### Computed density, volume per atom and formation energy, crystals of two elements

For each of 11 crystals of two elements, the file records the density, volume per atom and formation energy as calculated with PBEsol using VASP.

| crystal | density (g/cm³) | volume per atom (Å³) | formation energy (eV/atom) |
|---|---|---|---|
| ZrSb (P2_13) | 7.99 | 22.119 | −0.80 |
| Na2F (CdI2 type) | 1.85 | 19.457 | −1.71 |
| Zr5As4 (P6_3/mcm) | 7.61 | 18.325 | −1.09 |
| PtAs (NiAs type) | 12.76 | 17.575 | −0.26 |
| Nb3Au (Pm-3n) | 11.29 | 17.498 | −0.14 |
| MnAl2 (fluorite) | 3.62 | 16.643 | 0.14 |
| Al5Ag (Pmmm) | 4.13 | 16.279 | −0.01 |
| Al2Mo (CdI2 type) | 5.58 | 14.864 | −0.14 |
| Al7Co (P2/m) | 3.47 | 14.826 | −0.05 |
| Fe3W (Fm-3m) | 12.20 | 11.959 | 0.03 |
| TiBe12 (I4/mmm) | 2.35 | 8.478 | −0.15 |

- At 22.119 Å³, the volume per atom of ZrSb is the largest in the table, whereas that of TiBe12, at 8.478 Å³, is the smallest.
- On the whole, volume per atom and formation energy move in opposite directions: where the volume per atom is larger, the formation energy tends to be lower.
- MnAl2 and TiBe12 go against this tendency. The volume per atom of MnAl2 is larger (16.643 Å³ compared with 8.478 Å³), but its formation energy, at 0.14 eV/atom, is higher than the −0.15 eV/atom of TiBe12.